# Maximum atomic spin moment, degree of spin polarisation near the Fermi level and volume per atom of crystals of space group Amm2

The table lists 6 crystals of space group Amm2 with their maximum atomic spin moment, degree of spin polarisation near the Fermi level and volume per atom. We calculate all values with PBEsol in VASP.

```
crystal    max. spin moment of an atom (μB)  degree of spin polarisation (%)  volume per atom (Å³)
RuPbTeO3                              0.571                              1.9                16.662
RuPbSeO3                              0.732                             13.3                15.596
RuPbSO3                               0.742                              6.4                14.525
TiAl3CoW                              0.395                             20.9                14.126
Mn2Fe5Pt                              2.379                             16.8                11.633
Al2Co3Cu3                             0.870                             49.7                11.316
```

- Crystals with a larger volume per atom mostly have a lower degree of spin polarisation near the Fermi level.
- RuPbSO3 has a volume per atom of 14.525 Å³ and a degree of spin polarisation near the Fermi level of 6.4 %. RuPbSeO3 has a larger volume per atom, 15.596 Å³. Its degree of spin polarisation near the Fermi level, 13.3 %, is nonetheless higher. This pair goes against the trend.
- RuPbTeO3 shows the lowest degree of spin polarisation near the Fermi level, 1.9 %. Al2Co3Cu3 shows the highest, 49.7 %.